# Calculated densities of states near the Fermi level for crystals of the NiAs type

Calculated densities of states near the Fermi level for 12 crystals of the NiAs type (SCAN, VASP). The crystal structures used here come from relaxations done with PBEsol. The mean atomic mass needs no calculation beyond the formula.

| crystal | mean atomic mass (u) | DOS within 0.2 eV of the Fermi level (states/eV per atom) |
|---|---|---|
| PtSn | 156.90 | 0.336 |
| FeTe | 91.72 | 0.806 |
| CrSb | 86.88 | 0.426 |
| PdSe | 92.70 | 0.450 |
| FeSe | 67.41 | 0.814 |
| PtSe | 137.03 | 0.518 |
| ScTe | 86.28 | 0.681 |
| SiC | 20.05 | 0.093 |
| FeS | 43.95 | 0.644 |
| PtSi | 111.58 | 0.318 |
| NbN | 53.46 | 0.182 |
| MoN | 54.98 | 0.444 |

The density of states near the Fermi level does not follow the mean atomic mass in any obvious way across these crystals.